Density, volume per atom and formation energy of crystals of space group P3m1

Calculations with r2SCAN, run in VASP, gave the density, volume per atom and formation energy of 11 crystals of space group P3m1, which are listed in the table. The column for mean atomic mass was filled in from the formulas, not from the calculations.

```
crystal      density (g/cm³)  mean atomic mass (u)  volume per atom (Å³)  formation energy (eV/atom)
LaTiO3                  5.89                  47.0                13.241                     -3.1873
Sc3Al2BN6               3.33                  23.6                11.782                     -1.3961
BaMg2AsP                3.73                  58.4                25.994                     -1.1395
Cd4SeS3                 4.93                  78.1                26.289                     -0.7813
AlInB2N4                4.89                  27.4                 9.313                     -0.5069
Zn3Pb3Te5Se             6.05                 127.9                35.101                     -0.4304
Ni2Ir3RuSi3            11.40                  97.7                14.236                     -0.1904
Si4Ge3Sn5               4.82                  77.0                26.528                      0.1612
SiSnPb                  6.12                 118.0                31.997                      0.2498
HfSnPbC                 9.85                 129.1                21.755                      0.6511
Si3Sn4C                 4.80                  71.4                24.722                      0.6521
```

In this set, the density was highest for Ni2Ir3RuSi3, with 11.40 g/cm³, and lowest for Sc3Al2BN6, with 3.33 g/cm³. The mean atomic mass and the density mostly rose together: crystals with a higher mean atomic mass generally showed a higher density. Against this tendency, Si4Ge3Sn5 had a higher mean atomic mass than LaTiO3 (77.0 u against 47.0 u) but a density that was lower (4.82 g/cm³ against 5.89 g/cm³). Si4Ge3Sn5 had heavier atoms than LaTiO3 and was still less dense. The reason was the volume per atom, which was 26.528 Å³ for Si4Ge3Sn5 and 13.241 Å³ for LaTiO3.